### Computed elastic constant C13 and Young's modulus across crystals of space group P-3m1

We report the elastic constant C13 and Young's modulus of 11 crystals of space group P-3m1, calculated at the PET-OMat-S level with UPET 0.3.1.

\begin{tabular}{lrr}
\hline
crystal & C13 (GPa) & Young's modulus (GPa) \\
\hline
MgNi2O3 & 106.19 & 253 \\
LuScAl2O6 & 143.00 & 245 \\
Y2AlN3 & 83.52 & 202 \\
Mn3In2Co6Sb & 85.92 & 194 \\
Ta2NbP3 & 148.57 & 191 \\
Co6Ag & 90.95 & 180 \\
FeCo3 & 55.80 & 144 \\
PdPtTe4 & 34.62 & 67 \\
MgPb2Te2Se & 32.83 & 55 \\
YMn2Sb2 & 32.51 & 26 \\
Mn3HgTe4 & 7.18 & 20 \\
\hline
\end{tabular}

The data show a tendency for Young's modulus to be higher where elastic constant C13 is higher. This does not hold for Ta2NbP3 and MgNi2O3: Ta2NbP3 has the higher elastic constant C13 (148.57 GPa against 106.19 GPa), but its Young's modulus is lower (191 GPa against 253 GPa). A mean elastic constant C13 of 24.88 GPa is found for the 3 crystals that contain tellurium. The remaining crystals average 93.31 GPa. Among all entries, Ta2NbP3 has the highest elastic constant C13 at 148.57 GPa, while Mn3HgTe4 has the lowest at 7.18 GPa.